# Calculated ionisation energy, mean nearest-neighbour distance and band gap of films with (11-20) faces

In the table below are the ionisation energy, mean nearest-neighbour distance and band gap of 7 films with (11-20) faces. These values were not taken from elsewhere but calculated by us with PBEsol in the unnamed code.

```
crystal         crystal structure    film  ionisation energy (eV)  mean nearest-neighbour distance (Å)  band gap (eV)
LiSbO3(11-20)                 R-3   7.8 Å                     7.3                                1.955           2.11
KClO3(11-20)                  R3m  11.4 Å                     6.5                                1.755           5.27
CdSnO3(11-20)                 R3c   5.5 Å                     6.4                                2.053           0.99
CsNiCl3(11-20)           P6_3/mmc  14.2 Å                     5.3                                2.567           0.60
In2TlP3(11-20)               P3m1   6.3 Å                     5.1                                2.537           0.59
GaAlAs2(11-20)                R3m  14.0 Å                     5.1                                2.440           0.71
In2AsN(11-20)                P3m1   5.8 Å                     5.0                                2.239           0.35
```

There is a general tendency for the ionisation energy to be higher where the band gap is larger, even if not every crystal follows it. This tendency does not hold everywhere. KClO3(11-20) has a larger band gap than LiSbO3(11-20) (5.27 eV against 2.11 eV), yet its ionisation energy of 6.5 eV is lower than the 7.3 eV of LiSbO3(11-20).